Here we collect mean nearest-neighbour distance and surface energy of 9 films with (110) faces, each value calculated with SevenNet-0 using SevenNet.

```
crystal,crystal structure,film,mean nearest-neighbour distance (Å),surface energy (J/m²)
Cr5W2(110),C2/m,12.0 Å,2.38,3.26
NiCu(110),P4/mmm,10.6 Å,2.47,1.68
Ti2CN(110),P4/mmm,8.6 Å,2.07,1.60
Al2NiCu2Ag(110),P4mm,4.3 Å,2.50,1.14
YIr(110),CsCl type,9.6 Å,2.91,1.07
AlSb(110),zinc blende,11.0 Å,2.67,0.46
InAs(110),zinc blende,8.7 Å,2.66,0.39
NbBiO4(110),Cmc2_1,3.8 Å,1.99,0.34
Na2ClF(110),P4/mmm,8.0 Å,2.47,0.08
```

The mean nearest-neighbour distance spans from 1.99 Å for NbBiO4(110) to 2.91 Å for YIr(110). The surface energy does not follow the mean nearest-neighbour distance in any clear way here.